The elastic constant C11, lattice parameter a and elastic constant C12 of crystals of the Cu3Au type

For 18 crystals of the Cu3Au type, the table gives the elastic constant C11, lattice parameter a and elastic constant C12. These are calculated values, obtained with SevenNet-0 in SevenNet.

```json
[
  {"crystal": "FePt3", "C11 (GPa)": 307, "a (Å)": 3.8817, "C12 (GPa)": 239.9},
  {"crystal": "GaRu3", "C11 (GPa)": 275, "a (Å)": 3.8220, "C12 (GPa)": 244.2},
  {"crystal": "MnPt3", "C11 (GPa)": 265, "a (Å)": 3.9342, "C12 (GPa)": 200.9},
  {"crystal": "Ni3Cu", "C11 (GPa)": 231, "a (Å)": 3.5290, "C12 (GPa)": 158.2},
  {"crystal": "InPt3", "C11 (GPa)": 231, "a (Å)": 4.0534, "C12 (GPa)": 176.3},
  {"crystal": "CoCu3", "C11 (GPa)": 197, "a (Å)": 3.6102, "C12 (GPa)": 136.7},
  {"crystal": "FePd3", "C11 (GPa)": 192, "a (Å)": 3.8990, "C12 (GPa)": 143.7},
  {"crystal": "ScPd3", "C11 (GPa)": 184, "a (Å)": 4.0146, "C12 (GPa)": 122.0},
  {"crystal": "VZn3", "C11 (GPa)": 149, "a (Å)": 3.8335, "C12 (GPa)": 104.8},
  {"crystal": "TiZn3", "C11 (GPa)": 139, "a (Å)": 3.9275, "C12 (GPa)": 87.6},
  {"crystal": "ZrZn3", "C11 (GPa)": 139, "a (Å)": 4.0687, "C12 (GPa)": 87.3},
  {"crystal": "TaHg3", "C11 (GPa)": 124, "a (Å)": 4.3647, "C12 (GPa)": 109.2},
  {"crystal": "TiAl3", "C11 (GPa)": 121, "a (Å)": 3.9793, "C12 (GPa)": 83.4},
  {"crystal": "TiCu3", "C11 (GPa)": 113, "a (Å)": 3.6970, "C12 (GPa)": 72.0},
  {"crystal": "TiAg3", "C11 (GPa)": 109, "a (Å)": 4.1330, "C12 (GPa)": 81.9},
  {"crystal": "InAg3", "C11 (GPa)": 93, "a (Å)": 4.2382, "C12 (GPa)": 72.3},
  {"crystal": "Mg3In", "C11 (GPa)": 51, "a (Å)": 4.5038, "C12 (GPa)": 31.7},
  {"crystal": "InCd3", "C11 (GPa)": 35, "a (Å)": 4.6063, "C12 (GPa)": 35.0}
]
```

Of all the crystals listed, GaRu3 has the highest elastic constant C12 (244.2 GPa) and Mg3In the lowest (31.7 GPa). As a rule, the elastic constant C11 is higher where the elastic constant C12 is higher, with some exceptions. The trend does not hold for TaHg3 and TiZn3. With 109.2 GPa against 87.6 GPa, TaHg3 has the higher elastic constant C12, and still its elastic constant C11, at 124 GPa, is lower than that of TiZn3, at 139 GPa.